We begin with a table of 10 crystals of four elements and their formation energies. The values come from calculations with PBEsol, carried out in Quantum ESPRESSO 7.5. Unlike the other columns, the mean atomic mass does not come from the calculations but from the formula of each crystal.

| crystal | structure | mean atomic mass (u) | formation energy (eV/atom) |
|---|---|---|---|
| CaHfZnIr | F-43m | 119.04 | −0.3108 |
| Ga4InSb4P | I-4 | 91.17 | −0.1411 |
| Zn6CdTe4Se3 | R3m | 89.43 | −0.4613 |
| NaZnHI2 | Pmmm | 68.64 | −0.5912 |
| Cu2GeSe2S | Imm2 | 64.95 | −0.2574 |
| Al3Sb2AsP4 | R3m | 52.33 | −0.0886 |
| Al3Ga4As3N4 | Cm | 45.76 | −0.4878 |
| SrCaCu2O4 | P4/mmm | 39.85 | −1.8328 |
| MgCdGe2O6 | R3 | 37.80 | −1.8683 |
| GaCuSi2O6 | R3 | 28.54 | −2.0796 |

The formation energy of Al3Sb2AsP4, −0.0886 eV/atom, is the highest in the table, while that of GaCuSi2O6, −2.0796 eV/atom, is the lowest. There is a tendency in the table for the formation energy to be higher where the mean atomic mass is higher. CaHfZnIr and Al3Sb2AsP4 are one example that goes against this tendency. CaHfZnIr has the higher mean atomic mass (119.04 u against 52.33 u), but its formation energy is lower: −0.3108 eV/atom against −0.0886 eV/atom.